### Crystals of four elements, calculated minimum direct gap and effective hole mass

The table holds minimum direct gap and effective hole mass for 10 crystals of four elements. The values come from r2SCAN calculations run in GPAW. All calculations use structures relaxed earlier with LDA.

| crystal | minimum direct gap (eV) | hole mass (mₑ) |
|---|---|---|
| Al2In2As3P (Pm) | 1.401 | 0.39 |
| Ga4Sb2AsP (I-4) | 1.241 | 0.14 |
| RbKIBr (R3m) | 4.658 | 1.24 |
| Al3In3As5P (P3m1) | 1.164 | 0.22 |
| Ga5InAs3P3 (P3m1) | 0.684 | 0.28 |
| B3AsPN (P3m1) | 0.443 | 0.27 |
| Ba2ZrTiO6 (Fm-3m) | 2.916 | 1.17 |
| AlCdS2Cl (P2/m) | 2.322 | 0.80 |
| AlGa2InS6 (R3) | 1.918 | 0.63 |
| NaTi2BiO6 (P4mm) | 2.943 | 0.52 |

On the whole, sorting by effective hole mass also sorts by minimum direct gap, with some departures. Ga5InAs3P3 goes against this: its effective hole mass is larger than that of Ga4Sb2AsP (0.28 mₑ against 0.14 mₑ), yet its minimum direct gap is smaller (0.684 eV against 1.241 eV). One more exception: for AlCdS2Cl the effective hole mass is larger than for NaTi2BiO6, 0.80 mₑ compared with 0.52 mₑ, but the minimum direct gap is smaller, 2.322 eV compared with 2.943 eV. Of all entries, RbKIBr has the largest effective hole mass, at 1.24 mₑ, and Ga4Sb2AsP the smallest, at 0.14 mₑ.